# Defect formation energy and maximum gap near the Fermi level calculated for point defects in crystals that contain gallium

For 10 point defects in crystals that contain gallium, the defect formation energy and maximum gap near the Fermi level were calculated with PBE using SIESTA 5.4.2 and are given below.

| crystal | crystal structure | defect | defect formation energy (eV) | max. gap near the Fermi level (eV) |
|---|---|---|---|---|
| Al2GaInO6 | R3 | In-on-Al antisite (site 1 of 2), cell of 40 atoms | 4.472 | 2.8 |
| Al3GaO6 | R3 | H interstitial, cell of 41 atoms | 3.519 | 4.1 |
| ScAlGa2O6 | R3 | Ga-on-Al antisite, cell of 40 atoms | 3.027 | 3.6 |
| AlGa2As2P | I-4m2 | Al-on-P antisite, +2% biaxial strain in the (001) plane, cell of 30 atoms | 2.480 | 0.6 |
| ScAlGa2N4 | P3m1 | Ga-on-Sc antisite, cell of 32 atoms | 2.352 | 2.3 |
| Al5GaN6 | Cm | Ga-on-Al antisite (site 3 of 5), cell of 36 atoms | 1.920 | 3.6 |
| Ga3AlN4 | P3m1 | Ga-on-Al antisite, cell of 32 atoms | 1.855 | 2.2 |
| AlGaIn2O6 | R3 | Li interstitial, cell of 41 atoms | 0.431 | 1.9 |
| AlGaInAs3 | Imm2 | In-on-Ga antisite, cell of 30 atoms | 0.259 | 0.5 |
| GaTlSeS | – | Tl-on-Ga antisite, sheet, cell of 36 atoms | 0.232 | 0.6 |

Among these crystals, the maximum gap near the Fermi level is largest for the H interstitial in Al3GaO6, at 4.1 eV, and smallest for the In-on-Ga antisite in AlGaInAs3, at 0.5 eV. In general, the defect formation energy is higher where the maximum gap near the Fermi level is larger. The tendency fails for the Ga-on-Al antisite in Ga3AlN4 and the Al-on-P antisite in AlGa2As2P. Although the Ga-on-Al antisite in Ga3AlN4 has the larger maximum gap near the Fermi level, 2.2 eV against 0.6 eV, its defect formation energy of 1.855 eV is lower than the 2.480 eV of the Al-on-P antisite in AlGa2As2P. The 4 crystals that contain oxygen have a mean maximum gap near the Fermi level of 3.1 eV. For the others, the mean is 1.6 eV.